### Minimum direct gap and electron affinity across films with (001) faces

What follows is a table of 10 films with (001) faces. The minimum direct gap and electron affinity in it were calculated at the HSE06 level with Quantum ESPRESSO. The crystal structures were relaxed beforehand with PBEsol, not with the method used for these values.

| crystal | crystal structure | film | minimum direct gap (eV) | electron affinity (eV) |
|---|---|---|---|---|
| Cu4Ag2S3(001) | – | 8 Å, Ag at the surface | 1.63 | 2.7 |
| Cu4Au2S3(001) | – | 8 Å, Au at the surface | 1.94 | 3.2 |
| Ti3S2O4(001) | – | 7 Å, S at the surface | 2.03 | 5.5 |
| Sr4H7Br(001) | – | 14 Å, Br at the surface | 4.51 | 2.3 |
| CsBr(001) | rock salt | 14.4 Å | 5.32 | 1.1 |
| RbBr(001) | rock salt | 13.6 Å | 5.35 | 1.3 |
| Ba2ICl3(001) | – | 9 Å, I at the surface | 5.46 | 1.8 |
| RbCl(001) | rock salt | 13.1 Å | 5.99 | 0.9 |
| Ba2Cl3F(001) | – | 9 Å, F at the surface | 6.00 | 1.0 |
| Ba2BrCl3(001) | – | 9 Å, Br at the surface | 6.22 | 1.5 |

Of all the entries, Cu4Ag2S3(001) has the smallest minimum direct gap (1.63 eV), while Ba2BrCl3(001) has the largest (6.22 eV). There is a general tendency for the minimum direct gap to be smaller when the electron affinity is larger, but it is a tendency, not a strict rule. For Ti3S2O4(001) and Cu4Ag2S3(001), the electron affinity is 5.5 eV and 2.7 eV, and the minimum direct gap is 2.03 eV and 1.63 eV. Here the crystal with the larger electron affinity has the larger minimum direct gap, against the tendency.